This covers 8 crystals that contain selenium. The maximum zone-centre phonon frequency without LO shift, elastic constant C13 and shear modulus in the table were all obtained from PBEsol calculations in the unnamed code.

```
crystal                max. phonon at Γ, no LO shift (cm⁻¹)  C13 (GPa)  shear modulus (GPa)
CaGe3Se2S2 (P4/mmm)                                     281         14                   41
Ba2Fe2H2Se2O (I4/mmm)                                   883         39                   32
Be4CdSe2S3 (R3m)                                        638         42                   43
Zn8Se3S5 (P3m1)                                         334         43                   32
Zn3Hg3Se2S4 (P3m1)                                      324         44                   21
TlCd2AgSe4 (I-42m)                                      188         45                   14
Cd4HgSe5 (I-4)                                          190         46                   15
Mg2AlCuSe4 (I-42m)                                      343         50                   20
```

As a rule, a higher elastic constant C13 goes along with a lower shear modulus in this table, though it doesn't hold for every pair. One exception is Mg2AlCuSe4 compared with TlCd2AgSe4: the elastic constant C13 of Mg2AlCuSe4 is higher (50 GPa against 45 GPa), but its shear modulus is higher, at 20 GPa against 14 GPa. Bear in mind that some of these crystals exist only on paper, and calculations like these don't show which ones can be made.